Computed minimum direct gap, electron affinity and ionisation energy for a set of films that contain zirconium

The following table summarises calculated minimum direct gap, electron affinity and ionisation energy for 15 films that contain zirconium, obtained with HSE06@PBE in GPAW. Before these calculations, the structures were relaxed with a different method, r2SCAN.

```
crystal         crystal structure    film  minimum direct gap (eV)  electron affinity (eV)  ionisation energy (eV)
ZrSiO4(110)              I4_1/amd   7.0 Å                    6.192                     2.8                   9.020
ZrGeO4(010)                  Cmmm   6.7 Å                    3.661                     5.1                   8.784
ZrHfO4(010)                    Pc   5.2 Å                    5.818                     2.7                   8.513
ZrSiGe2O8(010)               Cmmm   9.6 Å                    3.837                     4.4                   8.217
ZrHf3O8(100)                 Cmmm  10.3 Å                    4.667                     3.6                   8.158
ZrBN2Cl(100)                I-4m2   7.8 Å                    3.977                     3.3                   7.209
ZrO2(110)                I4_1/amd   7.1 Å                    5.193                     1.9                   7.106
SrZrO3(001)                  Pnma   8.6 Å                    5.236                     1.7                   6.965
ZrHfS4(100)                 I-4m2  10.1 Å                    2.494                     4.7                   6.668
ZrSeS(110)                   Imma   5.3 Å                    2.350                     4.1                   6.291
ZrSO(100)                  P4/nmm   5.4 Å                    2.725                     3.5                   6.204
Cs2ZrI6(111)                Fm-3m  20.0 Å                    3.122                     3.1                   6.187
ZrSeO(100)                 P4/nmm   9.1 Å                    2.017                     3.7                   5.668
ZrHfSe4(010)               P2_1/m   5.9 Å                    1.644                     3.8                   5.438
ZrSe2(100)                 Pca2_1  13.3 Å                    1.966                     2.8                   4.560
```

The minimum direct gap ranges from 1.644 eV for ZrHfSe4(010) to 6.192 eV for ZrSiO4(110). On the whole, the minimum direct gap follows the ionisation energy, with crystals of higher ionisation energy mostly showing a larger minimum direct gap. Comparing ZrGeO4(010) with SrZrO3(001) shows a departure from the tendency: ZrGeO4(010) has the higher ionisation energy (8.784 eV versus 6.965 eV) but the smaller minimum direct gap (3.661 eV versus 5.236 eV).